### Minimum direct gaps of crystals that contain indium

For this exercise I calculated the minimum direct gaps of 9 crystals that contain indium with PBEsol+D3(BJ), running GPAW 26.7.0, and collected the results in the table below. The crystal structures come from an earlier relaxation with r2SCAN+D3(BJ). The mean atomic mass column is taken from the formula, not from the calculations.

| crystal | minimum direct gap (eV) | mean atomic mass (u) |
|---|---|---|
| GaInS3 (Cmc2_1) | 1.830 | 56 |
| GaIn3S4 (P3m1) | 0.746 | 68 |
| GaIn3S4 (Cm) | 0.753 | 68 |
| Ga3InSe4 (P2_1/m) | 0.663 | 80 |
| GaIn5Se4S2 (Cm) | 0.454 | 85 |
| Ga2InTeSe2 (Cm) | 0.429 | 90 |
| In4Se3S (P3m1) | 0.424 | 91 |
| GaIn3Se4 (P3m1) | 0.289 | 91 |
| GaIn3Te4 (P3m1) | 0.146 | 116 |

Of all entries, GaInS3 has the largest minimum direct gap, at 1.830 eV, and GaIn3Te4 the smallest, at 0.146 eV. Crystals with a larger minimum direct gap mostly have a lower mean atomic mass. Take the series GaIn3S4 (P3m1) 0.746 eV, GaIn3Se4 0.289 eV, GaIn3Te4 0.146 eV. One element goes down its group step by step, and each step lowers the minimum direct gap.